The table lists the surface energy and mean nearest-neighbour distance of 10 films that contain oxygen, as calculated with MACE-MPA-0+D3(BJ) in MACE 0.3.16.

| crystal | crystal structure | film | surface energy (J/m²) | mean nearest-neighbour distance (Å) |
|---|---|---|---|---|
| SiGeO4(100) | P-42_1m | 8.7 Å | 1.39 | 1.78 |
| ScGaO3(100) | C2/m | 18.8 Å | 0.84 | 1.90 |
| TaNO(001) | P2_1/c | 5.2 Å | 1.67 | 1.95 |
| LaNbO4(010) | C2/c | 11.4 Å | 1.17 | 1.97 |
| ScInO3(100) | C2/m | 5.7 Å | 1.13 | 2.07 |
| Mg5ZnO6(10-10) | P31m | 9.9 Å | 1.70 | 1.94 |
| LaAgO2(11-20) | P6_3/mmc | 7.7 Å | 0.95 | 2.12 |
| ZrHfO4(010) | Pc | 5.0 Å | 1.70 | 2.02 |
| YAuO2(10-10) | P6_3/mmc | 9.2 Å | 1.03 | 2.08 |
| In2O3(0001) | R-3c | 12.3 Å | 1.47 | 2.10 |

Across the table, the mean nearest-neighbour distance shows no clear dependence on the surface energy.